For 9 crystals that contain tantalum, the minimum direct gap, volume per atom and formation energy were calculated at the PBEsol level in SIESTA. The results are tabulated below.

```
crystal         structure  minimum direct gap (eV)  volume per atom (Å³)  formation energy (eV/atom)
TaAlSn2O6          P4/mmm                      1.0                11.998                     −2.2745
TaFeSb       half-Heusler                      1.4                17.121                     −0.2601
TaBiO4               Cmmm                      1.8                14.207                     −2.2362
TaBrO2             P4/mmm                      2.0                19.346                     −2.2093
Li3TaTe2Se2          Cmm2                      2.3                32.468                     −0.7789
Ba2TaAsO6           Fm-3m                      2.3                14.197                     −2.7010
TaAlO4             I4_1/a                      3.5                 9.555                     −3.0330
Sr2ScTaO6             R-3                      3.5                12.981                     −3.4566
ScTaSi2O8           I-4m2                      3.9                10.335                     −3.0638
```

The upper end of the volume per atom range was 32.468 Å³, for Li3TaTe2Se2. The lower end was 9.555 Å³, for TaAlO4. In most cases, the crystals with the higher formation energy also showed the larger volume per atom. TaAlO4 and Sr2ScTaO6 went against this trend. TaAlO4 had the higher formation energy of the two (−3.0330 eV/atom against −3.4566 eV/atom), yet its volume per atom was smaller: 9.555 Å³ against 12.981 Å³.